Exercise: outward shift of the neighbours and defect formation energy for a set of point defects in crystals that contain ruthenium

For this exercise we take 9 point defects in crystals that contain ruthenium and tabulate their outward shift of the neighbours and defect formation energy. Every value was calculated with PET-MAD-S 1.6, using UPET 0.3.1.

| crystal | crystal structure | defect | mean outward shift of neighbours (Å) | defect formation energy (eV) |
|---|---|---|---|---|
| YRu2Si2 | I4/mmm | Y vacancy, cell of 24 atoms | 0.000 | 5.13 |
| TaNbRu6 | P4/mmm | Nb vacancy, cell of 31 atoms | -0.061 | 4.33 |
| Nb3Ru | P4/mmm | Nb vacancy (next to 4 Nb and 4 Ru), cell of 31 atoms | -0.006 | 2.59 |
| GaRu | P4/mmm | Ru-on-Ga antisite, −1.5% biaxial strain in the (001) plane, cell of 32 atoms | 0.000 | 2.38 |
| Pt5Ru3 | C2/m | Ru vacancy (next to 5 Pt and 7 Ru), cell of 23 atoms | -0.021 | 1.54 |
| Ga3Ru | P4_2/mnm | Ga vacancy (2-fold site), cell of 31 atoms | 0.111 | 1.29 |
| RuSi | CsCl type | Si vacancy, cell of 31 atoms | 0.053 | 1.20 |
| SrRuBi2 | I4/mmm | Bi vacancy (8-fold site), cell of 31 atoms | -0.147 | 0.88 |
| TiNbRuMo | F-43m | Ti-on-Mo antisite, cell of 32 atoms | 0.008 | -0.97 |

In this table there is no clear relation between the defect formation energy and the outward shift of the neighbours. All defects are taken as neutral, with energies referred to atoms exchanged with the pure elements.